**Crystals that contain oxygen: transverse speed of sound and volume per atom**

For 18 crystals that contain oxygen, transverse speed of sound and volume per atom were computed at the CHGNet 0.3.0 level using the chgnet package and are summarized in the table.

```json
[
  {"crystal": "Cs3ScV2O8", "structure": "P-3m1", "transverse speed of sound (km/s)": 2.0, "volume per atom (Å³)": 18.831},
  {"crystal": "Ba4FeNiO8", "structure": "Pc", "transverse speed of sound (km/s)": 1.7, "volume per atom (Å³)": 17.651},
  {"crystal": "Ca2Fe2BrClO4", "structure": "Cm", "transverse speed of sound (km/s)": 2.3, "volume per atom (Å³)": 17.448},
  {"crystal": "ZrSO", "structure": "P2_13", "transverse speed of sound (km/s)": 1.7, "volume per atom (Å³)": 16.050},
  {"crystal": "Sr3FeTeO7", "structure": "I4mm", "transverse speed of sound (km/s)": 2.8, "volume per atom (Å³)": 14.623},
  {"crystal": "NaHf2FeO6", "structure": "Amm2", "transverse speed of sound (km/s)": 2.8, "volume per atom (Å³)": 14.004},
  {"crystal": "Ba2TaRuO6", "structure": "Fm-3m", "transverse speed of sound (km/s)": 2.3, "volume per atom (Å³)": 13.860},
  {"crystal": "SrCuO2", "structure": "P4/mmm", "transverse speed of sound (km/s)": 3.1, "volume per atom (Å³)": 13.568},
  {"crystal": "CsGaRu2O6", "structure": "P4/mmm", "transverse speed of sound (km/s)": 3.1, "volume per atom (Å³)": 13.457},
  {"crystal": "HfGeO4", "structure": "I-4m2", "transverse speed of sound (km/s)": 2.1, "volume per atom (Å³)": 12.612},
  {"crystal": "LaPrV2O6", "structure": "P4/mmm", "transverse speed of sound (km/s)": 2.4, "volume per atom (Å³)": 12.339},
  {"crystal": "Zr3WO8", "structure": "P1", "transverse speed of sound (km/s)": 2.6, "volume per atom (Å³)": 12.272},
  {"crystal": "La2AlFeO6", "structure": "P4/mmm", "transverse speed of sound (km/s)": 3.5, "volume per atom (Å³)": 11.658},
  {"crystal": "Ti2CoNiO6", "structure": "R3", "transverse speed of sound (km/s)": 3.0, "volume per atom (Å³)": 10.459},
  {"crystal": "TiZn2Ni2SiO8", "structure": "Imm2", "transverse speed of sound (km/s)": 3.0, "volume per atom (Å³)": 10.417},
  {"crystal": "TiZnNi3SiO8", "structure": "R3m", "transverse speed of sound (km/s)": 3.0, "volume per atom (Å³)": 10.304},
  {"crystal": "ZnAl2O4", "structure": "spinel", "transverse speed of sound (km/s)": 3.9, "volume per atom (Å³)": 9.759},
  {"crystal": "SiO2", "structure": "rutile", "transverse speed of sound (km/s)": 6.0, "volume per atom (Å³)": 8.038}
]
```

In most cases the volume per atom is smaller where the transverse speed of sound is higher. Sr3FeTeO7 deviates from this trend: its transverse speed of sound (2.8 km/s) exceeds that of HfGeO4 (2.1 km/s), yet its volume per atom (14.623 Å³) is larger than that of HfGeO4 (12.612 Å³). Crystals that contain silicon (3 in total) show a mean transverse speed of sound of 4.0 km/s, compared with 2.6 km/s for the others.